Calculated formation energy and band gap of crystals that contain gallium

Below are formation energy and band gap of 11 crystals that contain gallium, calculated with PBEsol using Quantum ESPRESSO. Only the mean atomic mass is not calculated. It is fixed by the formula.

| crystal | structure | formation energy (eV/atom) | band gap (eV) | mean atomic mass (u) |
|---|---|---|---|---|
| ScAl4Ga3N8 | Pm | -1.16 | 3.015 | 29.63 |
| ZnGa2SiO6 | P4/mmm | -1.10 | 0.000 | 32.89 |
| Sc6GaInN8 | C2 | -1.54 | 0.809 | 35.40 |
| Sc2Al2GaP5 | Imm2 | -0.64 | 1.067 | 36.85 |
| Ga5BP3N3 | Cm | -0.16 | 0.000 | 41.20 |
| CaGaCuP2 | I-4m2 | -0.52 | 0.000 | 47.06 |
| Ga2In3AsN4 | Imm2 | -0.10 | 0.000 | 61.49 |
| AlGaIn2As3P | Pm | -0.29 | 0.454 | 72.76 |
| AlGaIn2As4 | Pm | -0.27 | 0.191 | 78.25 |
| Al2GaIn3Sb3As3 | Cm | -0.12 | 0.000 | 88.18 |
| Ga2In5Ag3Au2 | Cm | -0.02 | 0.000 | 119.26 |

Of all entries, Ga2In5Ag3Au2 has the highest formation energy (-0.02 eV/atom) and Sc6GaInN8 the lowest (-1.54 eV/atom). As a rule, the entries with a higher mean atomic mass are also those with a higher formation energy. The trend does not hold for AlGaIn2As3P and Ga5BP3N3. Although the mean atomic mass of AlGaIn2As3P is higher (72.76 u versus 41.20 u), its formation energy is lower (-0.29 eV/atom versus -0.16 eV/atom). Another case runs against the tendency. The mean atomic mass of AlGaIn2As4 (78.25 u) is higher than that of Ga2In3AsN4 (61.49 u), whereas the formation energy of AlGaIn2As4 (-0.27 eV/atom) is lower than the formation energy of Ga2In3AsN4 (-0.10 eV/atom). Split by whether they contain scandium, the crystals differ in mean formation energy: -1.11 eV/atom for those 3, -0.32 eV/atom for the others.